The table lists the mean nearest-neighbour distance and formation energy of 14 crystals of two elements, calculated with PBEsol in VASP. The formula alone fixes the mean atomic mass, so it is not a calculated result.

```json
[
  {"crystal": "CrO2", "structure": "Pbcn", "mean nearest-neighbour distance (Å)": 1.8759, "formation energy (eV/atom)": -1.97, "mean atomic mass (u)": 28.0},
  {"crystal": "RuB2", "structure": "Fddd", "mean nearest-neighbour distance (Å)": 2.0178, "formation energy (eV/atom)": -0.17, "mean atomic mass (u)": 40.9},
  {"crystal": "Ga3Co2", "structure": "P-4c2", "mean nearest-neighbour distance (Å)": 2.2973, "formation energy (eV/atom)": -0.18, "mean atomic mass (u)": 65.4},
  {"crystal": "Ge3Sn", "structure": "P-6m2", "mean nearest-neighbour distance (Å)": 2.4932, "formation energy (eV/atom)": 0.05, "mean atomic mass (u)": 84.1},
  {"crystal": "Ni3Sn", "structure": "Fm-3m", "mean nearest-neighbour distance (Å)": 2.5316, "formation energy (eV/atom)": -0.18, "mean atomic mass (u)": 73.7},
  {"crystal": "Nb5Co11", "structure": "P4mm", "mean nearest-neighbour distance (Å)": 2.5322, "formation energy (eV/atom)": -0.12, "mean atomic mass (u)": 69.5},
  {"crystal": "WAs2", "structure": "I4/mmm", "mean nearest-neighbour distance (Å)": 2.6517, "formation energy (eV/atom)": 0.18, "mean atomic mass (u)": 111.2},
  {"crystal": "Hf2P", "structure": "P-62m", "mean nearest-neighbour distance (Å)": 2.6633, "formation energy (eV/atom)": -1.01, "mean atomic mass (u)": 129.3},
  {"crystal": "YGe2", "structure": "P6/mmm", "mean nearest-neighbour distance (Å)": 2.7251, "formation energy (eV/atom)": -0.57, "mean atomic mass (u)": 78.1},
  {"crystal": "HfIr2", "structure": "cubic Laves", "mean nearest-neighbour distance (Å)": 2.7368, "formation energy (eV/atom)": -0.66, "mean atomic mass (u)": 187.6},
  {"crystal": "In2Pt", "structure": "I4/mcm", "mean nearest-neighbour distance (Å)": 2.8112, "formation energy (eV/atom)": -0.41, "mean atomic mass (u)": 141.6},
  {"crystal": "CdPt", "structure": "P4/mmm", "mean nearest-neighbour distance (Å)": 2.8369, "formation energy (eV/atom)": -0.31, "mean atomic mass (u)": 153.7},
  {"crystal": "Mg5Hg", "structure": "P2/m", "mean nearest-neighbour distance (Å)": 2.9987, "formation energy (eV/atom)": -0.11, "mean atomic mass (u)": 53.7},
  {"crystal": "NaBi2", "structure": "cubic Laves", "mean nearest-neighbour distance (Å)": 3.4759, "formation energy (eV/atom)": -0.14, "mean atomic mass (u)": 147.0}
]
```

In most pairs of crystals, the one with the larger mean nearest-neighbour distance also has the higher mean atomic mass. Mg5Hg breaks the pattern relative to WAs2. Its mean nearest-neighbour distance is larger (2.9987 Å against 2.6517 Å), and still its mean atomic mass is lower (53.7 u against 111.2 u). CrO2 shows the smallest mean nearest-neighbour distance, 1.8759 Å, and NaBi2 the largest, 3.4759 Å.